Ionisation energy and band gap of films that contain sulfur

The following table holds calculated values. It gives the ionisation energy and band gap for 6 films that contain sulfur. The calculations used PBEsol+D3 in GPAW 26.7.0. The geometries come from an earlier relaxation with r2SCAN, a separate method.

| crystal | crystal structure | film | ionisation energy (eV) | band gap (eV) |
|---|---|---|---|---|
| BeS(10-10) | wurtzite | 11.8 Å | 6.3 | 4.7 |
| BaCSNCl(010) | P2_1/m | 7.0 Å | 5.4 | 3.8 |
| MgBeHgS3(11-20) | P3m1 | 7.7 Å | 5.8 | 1.9 |
| Cd5SeS4(100) | Imm2 | 8.3 Å | 6.0 | 1.6 |
| ZnHgTeS(11-20) | P3m1 | 8.6 Å | 5.6 | 1.2 |
| GaInS3(11-20) | R3c | 6.4 Å | 6.1 | 1.1 |

No clear link between the band gap and the ionisation energy appears in this table. The highest ionisation energy belongs to BeS(10-10). The lowest ionisation energy belongs to BaCSNCl(010).